# Calculated band gap, mean nearest-neighbour distance and surface energy of films that contain selenium

The table lists 17 films that contain selenium with their band gap, mean nearest-neighbour distance and surface energy. We calculate all values with PBEsol in VASP 6.6.1.

| crystal | crystal structure | film | band gap (eV) | mean nearest-neighbour distance (Å) | surface energy (J/m²) |
|---|---|---|---|---|---|
| PdSeS(010) | Pca2_1 | 5.7 Å | 0.0 | 2.2411 | 0.88 |
| FeSe(11-20) | NiAs type | 3.7 Å | 0.0 | 2.3432 | 0.40 |
| NiTeSe(11-20) | P3m1 | 5.6 Å | 0.0 | 2.3585 | 0.77 |
| InCuSe2(11-20) | R3m | 4.1 Å | 1.3 | 2.4219 | 0.29 |
| Mg2ZnHgSe4(010) | Cm | 4.2 Å | 2.3 | 2.4477 | 0.31 |
| ZnIn2Se4(101) | I-42m | 10.2 Å | 1.1 | 2.4702 | 0.51 |
| SnSeS(110) | Imma | 5.3 Å | 1.0 | 2.5188 | 0.33 |
| Ag4TeSe(010) | Pc | 4.3 Å | 1.4 | 2.5269 | 0.39 |
| MgSe(110) | zinc blende | 10.5 Å | 2.7 | 2.5277 | 0.51 |
| NaLiSb2Se4(010) | Cm | 11.5 Å | 0.4 | 2.6192 | 0.18 |
| Rb2Pd3Se4(010) | Fddd | 11.1 Å | 0.0 | 2.6430 | 0.77 |
| CdSe(110) | rock salt | 16.0 Å | 0.0 | 2.7301 | 0.56 |
| Bi2Se3(100) | Pnma | 5.8 Å | 1.0 | 2.7461 | 0.14 |
| SnPb4Se3S2(11-20) | R-3m | 6.4 Å | 0.2 | 2.7478 | 0.55 |
| Pb5Se3S2(100) | I4/mmm | 8.5 Å | 1.0 | 2.8021 | 0.35 |
| Sr4Se3S(10-10) | R-3m | 3.8 Å | 0.0 | 2.8190 | 0.82 |
| PbSe(110) | rock salt | 6.5 Å | 0.0 | 2.9704 | 0.60 |

The surface energy ranges from 0.14 J/m² for Bi2Se3(100) to 0.88 J/m² for PdSeS(010). Crystals with a larger band gap mostly have a lower surface energy. An exception is MgSe(110) against NaLiSb2Se4(010). Its band gap is larger (2.7 eV against 0.4 eV), yet its surface energy is higher (0.51 J/m² against 0.18 J/m²).